For 15 crystals of space group I4/m, the band gap and effective hole mass were calculated with PBE, using VASP, and the results are collected in the following table. Unlike the other columns, the mean atomic mass is obtained from the formula alone and was not calculated.

| crystal | mean atomic mass (u) | band gap (eV) | hole mass (mₑ) |
|---|---|---|---|
| La2SiPbO6 | 61 | 1.9 | 1.853 |
| La2TiPbO6 | 63 | 1.5 | 0.565 |
| Sr2TaBiO6 | 66 | 2.7 | 0.472 |
| PbZrO3 | 69 | 2.5 | 1.163 |
| HfTiCd2O6 | 55 | 1.4 | 2.493 |
| Li6Br3N | 30 | 2.2 | 2.384 |
| Cs2GePbBr6 | 103 | 1.3 | 0.158 |
| Sr2VBiO6 | 53 | 0.9 | 0.339 |
| Cs4SnPb3I12 | 140 | 1.3 | 0.202 |
| Sr2NbBiO6 | 57 | 2.2 | 0.449 |
| Ca2TaBiO6 | 57 | 2.5 | 0.488 |
| La2GePbO6 | 65 | 1.6 | 0.994 |
| SnPbO3 | 75 | 1.4 | 3.602 |
| Ca2NbBiO6 | 48 | 2.1 | 0.461 |
| La2SnPbS6 | 80 | 0.3 | 0.518 |

The effective hole mass ranges from 0.158 mₑ for Cs2GePbBr6 to 3.602 mₑ for SnPbO3. When the mean atomic mass is compared with the effective hole mass, no consistent pattern is found for these crystals. The 5 crystals that contain bismuth have a mean effective hole mass of 0.442 mₑ, whereas the mean for the others is 1.393 mₑ.

It is known that PBE usually gives band gaps smaller than those measured.